Densities of states near the Fermi level computed for crystals that contain silicon

The table below lists the densities of states near the Fermi level of 9 crystals that contain silicon, calculated with PBEsol in GPAW. All structures had been relaxed with PBE before these calculations were made. The mean atomic mass follows from the formula alone and is not computed.

| crystal | DOS within 0.2 eV of the Fermi level (states/eV per atom) | mean atomic mass (u) |
|---|---|---|
| WSiGe (Cmcm) | 0.17 | 94.85 |
| NiAgPt2Si4 (Pm) | 0.36 | 83.63 |
| ZrFePdSi2 (I-4m2) | 0.56 | 61.93 |
| Ti4PtSi3 (Pm) | 0.80 | 58.85 |
| CoRuSi4 (R-3m) | 0.33 | 45.39 |
| FeCu3Si4 (R3) | 0.44 | 44.85 |
| CoCuSi2 (Pmn2_1) | 0.39 | 44.66 |
| NiSi (Pmmn) | 0.29 | 43.39 |
| Si2C (P3m1) | 0.18 | 22.73 |

Within this set, the density of states near the Fermi level does not follow the mean atomic mass in any clear way. The highest density of states near the Fermi level in the table belongs to Ti4PtSi3, with 0.80 states/eV per atom. The lowest belongs to WSiGe, with 0.17 states/eV per atom.